The table lists work function and density of states near the Fermi level for 8 films with (001) faces that contain germanium, calculated with PBEsol in VASP 6.6.1.

| crystal | crystal structure | film | work function (eV) | DOS within 0.2 eV of the Fermi level (states/eV per atom) |
|---|---|---|---|---|
| CoNi2RuSi2Ge2(001) | – | 9 Å, Ru at the surface | 4.50 | 0.412 |
| HfTi2Ta2Si2Ge2(001) | – | 13 Å, Ti at the surface | 4.90 | 0.967 |
| WGe2(001) | I4/mmm | 12.3 Å | 4.51 | 0.701 |
| FeGe(001) | P2_13 | 9.2 Å | 4.48 | 0.994 |
| Re2SiGe(001) | P2_1 | 9.7 Å | 4.74 | 0.693 |
| Ir3Ge2Pb(001) | – | 9 Å, Pb at the surface | 4.29 | 0.587 |
| Ni2SiGe(001) | P2_1 | 9.2 Å | 4.62 | 0.315 |
| WSiGe(001) | Cmcm | 9.2 Å | 4.49 | 0.627 |

The density of states near the Fermi level ranges from 0.315 states/eV per atom for Ni2SiGe(001) to 0.994 states/eV per atom for FeGe(001). Across these crystals, the work function gives no clear indication of the density of states near the Fermi level. Similar work function does not mean similar density of states near the Fermi level: CoNi2RuSi2Ge2(001) and WGe2(001) have 4.50 eV and 4.51 eV, but 0.412 states/eV per atom and 0.701 states/eV per atom.